# Crystals of 5 elements and their calculated bulk modulus, mean nearest-neighbour distance and Young's modulus

For 18 crystals of 5 elements, the bulk modulus, mean nearest-neighbour distance and Young's modulus were obtained from MACE-MPA-0 calculations carried out in MACE, and the results are compiled below.

<table>
<tr><th>crystal</th><th>bulk modulus (GPa)</th><th>mean nearest-neighbour distance (Å)</th><th>Young's modulus (GPa)</th></tr>
<tr><td>CsRbTl2Bi4O8 (C2)</td><td>14</td><td>2.2868</td><td>15.2</td></tr>
<tr><td>Mg2CdHgTe3S (Pmm2)</td><td>37</td><td>2.6910</td><td>37.1</td></tr>
<tr><td>MgZnCd2S3O (Pm)</td><td>48</td><td>2.2538</td><td>45.1</td></tr>
<tr><td>Al2Ga2In4Sb3As5 (Amm2)</td><td>51</td><td>2.5906</td><td>60.0</td></tr>
<tr><td>Ga3InSbAs2P (Pm)</td><td>52</td><td>2.5074</td><td>66.2</td></tr>
<tr><td>Zn2Be3CdTe3Se3 (P31m)</td><td>58</td><td>2.3907</td><td>73.5</td></tr>
<tr><td>Si2GePbN4O2 (P1)</td><td>80</td><td>1.7445</td><td>110.9</td></tr>
<tr><td>Ba2LaCu2BiO7 (Pmm2)</td><td>94</td><td>2.2410</td><td>119.0</td></tr>
<tr><td>ScAl2Ga4InN8 (I-4m2)</td><td>159</td><td>1.9568</td><td>207.6</td></tr>
<tr><td>BaSrTiRuO6 (P4_2/mmc)</td><td>164</td><td>2.1599</td><td>197.5</td></tr>
<tr><td>GaCuSiSnO6 (R3)</td><td>169</td><td>1.8880</td><td>173.9</td></tr>
<tr><td>Mn2Fe2CoNiPt2 (C2/m)</td><td>173</td><td>2.6223</td><td>214.0</td></tr>
<tr><td>Ti3CoNi2Si2Ge (Pm)</td><td>175</td><td>2.4255</td><td>206.6</td></tr>
<tr><td>Al6Co2NiCuRh2 (Pmm2)</td><td>180</td><td>2.4979</td><td>207.9</td></tr>
<tr><td>ScAl2CNO (R-3m)</td><td>184</td><td>1.9730</td><td>292.3</td></tr>
<tr><td>Ti3Al3CoIr2Ru3 (Imm2)</td><td>240</td><td>2.5971</td><td>298.8</td></tr>
<tr><td>Co4W4B2AsP (Pm)</td><td>317</td><td>2.2414</td><td>328.0</td></tr>
<tr><td>HfTiTa4Nb4C10 (P2/m)</td><td>336</td><td>2.2281</td><td>501.7</td></tr>
</table>

A clear connection between mean nearest-neighbour distance and bulk modulus cannot be established from these data.